11 crystals that contain selenium listed. Their density and volume per atom were calculated with SevenNet-l3i5+D3(BJ), run in SevenNet 0.13.0. Not computed: mean atomic mass. It is fixed by the formula.

```
crystal,structure,density (g/cm³),mean atomic mass (u),volume per atom (Å³)
BiSe,P-3m1,8.190,143.98,29.2
W4SeS7,R3m,8.180,86.56,17.6
Bi2Sb4Te8Se,Cm,7.029,133.65,31.6
HfSeS,P2_1/m,6.937,96.51,23.1
HgCdSe2,P-4m2,6.696,117.74,29.2
HgCdSe2,P3m1,6.693,117.74,29.2
Zn2Cd5HgSe8,P3m1,5.787,95.32,27.4
GaInSe2,P6_3mc,5.271,85.62,27.0
AlCuSe2,I-42d,4.836,62.12,21.3
MgCdSeS,P3m1,4.045,61.94,25.4
MgCdSeS,R3m,4.028,61.94,25.5
```

The volume per atom of Bi2Sb4Te8Se is the largest here, 31.6 Å³. That of W4SeS7 is the smallest, 17.6 Å³. Trend: larger volume per atom, higher mean atomic mass. It holds for most rows, not all. MgCdSeS (R3m) and W4SeS7 go against this. Volume per atom: 25.5 Å³ for MgCdSeS (R3m), 17.6 Å³ for W4SeS7. Mean atomic mass: 61.94 u for MgCdSeS (R3m), 86.56 u for W4SeS7. So MgCdSeS (R3m) has the larger volume per atom but the lower mean atomic mass. Mean volume per atom for the 4 crystals that contain sulfur: 22.9 Å³. For the rest: 27.8 Å³.